### Computed elastic constant C12, elastic constant C11 and Poisson's ratio of crystals of four elements

This data set holds 9 crystals of four elements with their elastic constant C12, elastic constant C11 and Poisson's ratio, all calculated with vdW-DF-C09 using SIESTA.

| crystal | structure | C12 (GPa) | C11 (GPa) | Poisson's ratio |
|---|---|---|---|---|
| CdMoSiO6 | P312 | 167.2 | 303.9 | 0.332 |
| ScAlIn2O6 | R3 | 161.0 | 313.3 | 0.316 |
| ScAlBi2O6 | R3 | 145.5 | 265.7 | 0.334 |
| Ba2CaMoO6 | I4/m | 84.4 | 205.1 | 0.385 |
| Ba2CaWO6 | I4/m | 82.7 | 207.9 | 0.318 |
| BaCd2TeC | P3m1 | 39.5 | 80.5 | 0.299 |
| InBSbP | R3m | 39.0 | 135.7 | 0.249 |
| In3AgSb2Te2 | P-4m2 | 25.8 | 67.3 | 0.335 |
| NaSr2SiI | P4mm | 18.0 | 46.0 | 0.323 |

The Poisson's ratio was highest for Ba2CaMoO6 and lowest for InBSbP, with values of 0.385 and 0.249. In this set, the elastic constant C12 did not follow the Poisson's ratio in any clear way. The 5 crystals that contain oxygen averaged 0.337 in Poisson's ratio, while all other crystals averaged 0.301.